### Screening of films with (0001) faces by work function and density of states near the Fermi level

We ran LDA calculations in GPAW 26.7.0 for 10 films with (0001) faces. The table gives the resulting work function and density of states near the Fermi level for each of them. The crystal structures were relaxed beforehand with PBEsol.

\begin{tabular}{lrrrr}
\hline
crystal & crystal structure & film & work function (eV) & DOS within 0.2 eV of the Fermi level (states/eV per atom) \\
\hline
Pt2Sn3(0001) & P6\_3/mmc & 13.0 Å & 4.16 & 0.44 \\
Mo6SiSn(0001) & – & 9 Å, Si at the surface & 4.99 & 0.53 \\
Co(0001) & hcp & 11.9 Å & 4.34 & 0.93 \\
TaSi2(0001) & P6\_422 & 10.9 Å & 4.43 & 0.71 \\
Ga2InAu2(0001) & – & 13 Å, Ga at the surface & 4.38 & 0.35 \\
Pb3Sb2(0001) & – & 15 Å, Sb at the surface & 4.75 & 0.63 \\
Ni(0001) & – & 12 Å, Ni at the surface & 5.50 & 2.00 \\
Sn2Pb3(0001) & – & 15 Å, Sn at the surface & 4.25 & 0.65 \\
Mg3Cd3Sn2(0001) & – & 10 Å, Cd at the surface & 4.26 & 0.38 \\
La2Al3Au3(0001) & – & 9 Å, Au at the surface & 3.85 & 0.65 \\
\hline
\end{tabular}

Ni(0001) stands out with the largest work function in the table (5.50 eV), and La2Al3Au3(0001) has the smallest work function (3.85 eV). There is no clear link between the work function and the density of states near the Fermi level in these results.